### Computed elastic constant C44, maximum zone-centre phonon frequency without LO shift, Poisson's ratio and longitudinal speed of sound of crystals that contain germanium

Here are the calculated elastic constant C44, maximum zone-centre phonon frequency without LO shift, Poisson's ratio and longitudinal speed of sound for 8 crystals that contain germanium, obtained with MACE-MPA-0 in MACE 0.3.16.

```
crystal	structure	C44 (GPa)	max. phonon at Γ, no LO shift (cm⁻¹)	Poisson's ratio	longitudinal speed of sound (km/s)
GePb4C3	P-43m	37.45	377	0.3264	3.37
PtGeAs	half-Heusler	25.51	158	0.3897	3.99
Ge4Se3S	Pm-3m	18.98	99	0.2746	4.54
Ta6SiGe	Pm-3	90.78	233	0.3139	5.02
ZrHfSiGeS8	I-4	24.10	390	0.3415	5.44
Ba2GeSnO6	P4/mmm	98.55	635	0.2319	6.10
Sr2HfGeO6	Fm-3m	100.43	778	0.2482	6.59
W2Si3Ge	P4mm	164.12	405	0.2316	6.98
```

As a tendency, a higher elastic constant C44 goes with a higher maximum zone-centre phonon frequency without LO shift. Ta6SiGe and ZrHfSiGeS8 go against this. The elastic constant C44 of Ta6SiGe is higher (90.78 GPa against 24.10 GPa), but its maximum zone-centre phonon frequency without LO shift is lower (233 cm⁻¹ against 390 cm⁻¹). The maximum zone-centre phonon frequency without LO shift ranges from 99 cm⁻¹ for Ge4Se3S to 778 cm⁻¹ for Sr2HfGeO6.